A table of crystals of space group P-43m with their density, volume per atom and shear modulus

For this exercise, the density, volume per atom and shear modulus of 8 crystals of space group P-43m were calculated with PBE+D3(BJ), using CP2K 2026.2, and collected in the table below.

| crystal | density (g/cm³) | volume per atom (Å³) | shear modulus (GPa) |
|---|---|---|---|
| Al4SbP3 | 3.0 | 22.2 | 42 |
| B4PN3 | 3.3 | 7.3 | 272 |
| In4AsP3 | 4.9 | 26.5 | 30 |
| Ga4As3P | 5.0 | 22.4 | 46 |
| In4SbP3 | 5.0 | 28.0 | 27 |
| Zn4Te3Se | 5.5 | 27.1 | 24 |
| Cd4Te3Se | 5.6 | 33.5 | 12 |
| GePb4C3 | 8.7 | 22.4 | 35 |

The shear modulus was highest for B4PN3 and lowest for Cd4Te3Se, with values of 272 GPa and 12 GPa. The table showed a tendency for the volume per atom to be smaller in crystals whose shear modulus was higher. This did not hold for Ga4As3P and Al4SbP3. Although the shear modulus was higher for Ga4As3P (46 GPa) than for Al4SbP3 (42 GPa), the volume per atom of Ga4As3P (22.4 Å³) was larger than that of Al4SbP3 (22.2 Å³).